The table below lists the ionisation energy, band gap and electron affinity of 6 films with (010) faces that contain selenium, all calculated with PBEsol in Quantum ESPRESSO 7.5.

```
crystal,crystal structure,film,ionisation energy (eV),band gap (eV),electron affinity (eV)
PdSeS(010),P2_1/c,5.8 Å,5.2,0.53,4.681
Hg3SeS2(010),Cm,6.3 Å,5.4,0.79,4.640
BaTiAg2Se4(010),I222,7.5 Å,5.6,1.28,4.345
Ge2SnTe2Se(010),Cm,6.3 Å,4.6,0.26,4.343
Mg2ZnHgSe4(010),Cm,10.5 Å,5.9,1.64,4.242
MgZn2Se3(010),Imm2,12.2 Å,6.0,1.96,4.067
```

The electron affinity is largest for PdSeS(010), at 4.681 eV, and smallest for MgZn2Se3(010), at 4.067 eV. In most cases, the crystal with the higher ionisation energy has the smaller electron affinity. A counterexample is found in Hg3SeS2(010) and Ge2SnTe2Se(010): 5.4 eV against 4.6 eV in ionisation energy, so Hg3SeS2(010) has the higher ionisation energy, but 4.640 eV against 4.343 eV in electron affinity, so its electron affinity is larger.